### Progress table: maximum shift of a host atom and defect formation energy of point defects in crystals that contain silicon

Below are the maximum shift of a host atom and defect formation energy for 16 point defects in crystals that contain silicon. I obtained every value from PET-OMat-S calculations run in UPET 0.3.1.

```
crystal,crystal structure,defect,max. shift of a host atom (Å),defect formation energy (eV)
BaSi2,P6/mmm,"Si interstitial, cell of 37 atoms",0.42,4.2
Si4GeC3,P-43m,"Si-on-C antisite, cell of 32 atoms",0.32,0.7
Si2GeC,Pm,"Ge vacancy (site 3 of 3), cell of 23 atoms",0.41,1.3
SiGe3Sn2,P3m1,"Si-on-Sn antisite (site 1 of 4), cell of 36 atoms",0.22,0.0
Si14GeSn,P-42m,"Si vacancy (site 2 of 5), cell of 31 atoms",0.51,3.0
NiRuSi2,Pmn2_1,"Ru vacancy, cell of 31 atoms",0.18,2.4
NiRuSi,Pm,"Si-on-Ru antisite (site 1 of 4), cell of 24 atoms",0.30,0.4
Ti3NbSi4,Pmmm,"Ti vacancy (site 3 of 3), −1.2% biaxial strain in the (001) plane, cell of 31 atoms",0.19,1.5
Ta2NbSi6,C222,"Ta-on-Si antisite (next to 3 Nb, 9 Si and 2 Ta), cell of 36 atoms",0.12,1.8
Si7Sn3,R3m,"Si vacancy (site 1 of 7), cell of 29 atoms",2.06,1.8
Si3Ge5,P3m1,"Ge vacancy (site 1 of 5), cell of 31 atoms",0.47,2.3
Si3Sn,P-6m2,"Si vacancy (next to 1 Si and 3 Sn), cell of 31 atoms",0.41,1.2
CeFeSi,P4/nmm,"Ce-on-Fe antisite, cell of 24 atoms",0.37,3.2
NbWMoSi6,Fmm2,"Si vacancy (next to 1 Mo, 3 Nb, 5 Si and 1 W), cell of 26 atoms",0.08,2.5
Ta3Si5Ge,C2,"Ta vacancy (10-fold site), cell of 26 atoms",0.14,3.3
TiSiO4,I-4m2,"Ti interstitial, −1.5% biaxial strain in the (001) plane, cell of 25 atoms",0.51,2.8
```

Of the crystals in the table, the Si vacancy in Si7Sn3 has the largest maximum shift of a host atom (2.06 Å) and the Si vacancy in NbWMoSi6 the smallest maximum shift of a host atom (0.08 Å). The values of maximum shift of a host atom do not follow the defect formation energy in any obvious way. Among the crystals that contain tin, 4 in all, the maximum shift of a host atom averages 0.80 Å, against 0.29 Å for the others. The defects are neutral, and their energies are for atoms exchanged with the pure elements.